### Volume per atom, band gap and density of crystals of three elements

We calculated the volume per atom, band gap and density of 6 crystals of three elements with PBEsol, running the calculations in the unnamed code. The table gathers the results. The mean atomic mass in the table is not a result of the calculations. It follows directly from the chemical formula. Band gaps calculated with PBEsol are usually smaller than measured ones.

```
crystal	volume per atom (Å³)	band gap (eV)	density (g/cm³)	mean atomic mass (u)
Al3InN4 (Cm)	11.6	2.2	4.493	31.47
TaCd2N3 (C2/m)	12.4	1.1	9.998	74.63
Si3Ge4Sn (I2_12_12_1)	22.8	0.3	4.486	61.69
AlNi6Bi (Pmm2)	12.2	0.0	10.039	73.52
TiNbPd14 (Cmmm)	14.7	0.0	11.551	101.92
BaMnPb2 (I4/mmm)	31.0	0.0	8.131	151.67
```

Sort the rows by band gap and the mean atomic mass mostly drops as you go, so a larger band gap usually means a lower mean atomic mass. TaCd2N3 and Si3Ge4Sn run against this tendency. TaCd2N3 has the larger band gap of the two (1.1 eV and 0.3 eV), while its mean atomic mass is higher (74.63 u and 61.69 u).